## Ionisation energy, minimum direct gap and electron affinity across films with (110) faces

The table below lists the ionisation energy, minimum direct gap and electron affinity of 11 films with (110) faces, calculated with r2SCAN in GPAW. Before these calculations were made, the crystal structures had been relaxed with a different method, PBEsol.

```
crystal        crystal structure                     film  ionisation energy (eV)  minimum direct gap (eV)  electron affinity (eV)
TiSnSe4(110)                Imma                   10.4 Å                     6.0                    0.707                   5.270
InN(110)             zinc blende                    7.1 Å                     5.5                    0.815                   4.645
AlP(110)             zinc blende                    7.7 Å                     6.1                    2.092                   4.353
InAs(110)            zinc blende                   10.7 Å                     5.1                    0.985                   4.113
K2AgF3(110)                    –  11 Å, Ag at the surface                     6.5                    2.942                   4.022
In2Tl3I5(110)                  –  15 Å, In at the surface                     5.2                    1.645                   3.985
GaN(110)             zinc blende                    9.5 Å                     6.1                    2.157                   3.971
LuNbO4(110)             I4_1/amd                    7.6 Å                     7.7                    4.095                   3.631
LiAlH4(110)                P-43m                    5.7 Å                     7.4                    5.420                   2.304
RbBr(110)              rock salt                   19.4 Å                     5.8                    4.513                   1.238
CsCl(110)              CsCl type                   17.2 Å                     5.7                    5.288                   0.426
```

In most cases, a crystal with a larger minimum direct gap has a smaller electron affinity, though this should be read as a tendency rather than a strict rule. Looking closely, AlP(110) and InAs(110) do not fit the pattern. The minimum direct gap is 2.092 eV for AlP(110) and 0.985 eV for InAs(110), while the electron affinity is 4.353 eV for AlP(110) and 4.113 eV for InAs(110), so the electron affinity of AlP(110) is larger.

Of the crystals in the table, LiAlH4(110) has the largest minimum direct gap, 5.420 eV, and TiSnSe4(110) the smallest, 0.707 eV. For the 3 crystals that contain indium, the mean minimum direct gap is 1.148 eV, and for all the others it is 3.402 eV.